Table of band gap, ionisation energy and electron affinity for films that contain tellurium

Table below has 15 films that contain tellurium. Columns: band gap, ionisation energy and electron affinity. All values calculated with r2SCAN in the unnamed code. Structures were relaxed beforehand with a different method, PBEsol.

| crystal | crystal structure | film | band gap (eV) | ionisation energy (eV) | electron affinity (eV) |
|---|---|---|---|---|---|
| ZnBe2CdTe3Se(010) | Cm | 10.3 Å | 2.35 | 5.722 | 3.38 |
| CdTe(110) | zinc blende | 6.9 Å | 1.96 | 5.457 | 3.50 |
| Zn2Cd2TeS3(11-20) | P3m1 | 6.1 Å | 2.27 | 5.782 | 3.51 |
| ScGe2SbTe5(010) | Cm | 5.9 Å | 1.08 | 4.709 | 3.63 |
| Ge2BiSbTe5(010) | Cm | 6.1 Å | 0.75 | 4.508 | 3.76 |
| Pb3TeSeS(11-20) | P3m1 | 6.5 Å | 0.68 | 4.620 | 3.94 |
| Sn2Pb3Te4Se(100) | I4mm | 8.9 Å | 0.64 | 4.612 | 3.98 |
| GeTe(001) | P4/nmm | 8.8 Å | 0.53 | 4.539 | 4.01 |
| Ge4Sn2Te3Se3(010) | Cm | 18.8 Å | 0.44 | 4.498 | 4.06 |
| Hg5Te2Se2S(11-20) | R3m | 8.8 Å | 0.87 | 5.325 | 4.46 |
| ScZn2Te3H(11-20) | P-6m2 | 5.8 Å | 0.90 | 5.386 | 4.49 |
| AlAuTe2(11-20) | P3m1 | 6.6 Å | 0.59 | 5.294 | 4.71 |
| In4Te3O3(010) | Cm | 6.3 Å | 0.97 | 5.678 | 4.71 |
| PtSnTe4(100) | C2/m | 5.5 Å | 0.23 | 5.167 | 4.94 |
| WTeO6(10-10) | R-3 | 5.9 Å | 2.38 | 8.923 | 6.54 |

For band gap, WTeO6(10-10) is at the top with 2.38 eV and PtSnTe4(100) at the bottom with 0.23 eV. Crystals with a higher ionisation energy mostly have a larger band gap too. Not without exceptions.

PtSnTe4(100) is an exception with respect to Ge2BiSbTe5(010). Its ionisation energy is higher (5.167 eV against 4.508 eV), but its band gap is smaller (0.23 eV against 0.75 eV). Hg5Te2Se2S(11-20) and ScGe2SbTe5(010) are another exception. Hg5Te2Se2S(11-20) has the higher ionisation energy (5.325 eV against 4.709 eV), but its band gap is smaller (0.87 eV against 1.08 eV). Ionisation energy is almost equal for CdTe(110) and ScZn2Te3H(11-20), at 5.457 eV and 5.386 eV. But band gap is 1.96 eV for CdTe(110) and 0.90 eV for ScZn2Te3H(11-20). Of these crystals, 3 contain cadmium. Their band gaps average 2.19 eV, against 0.84 eV for the others.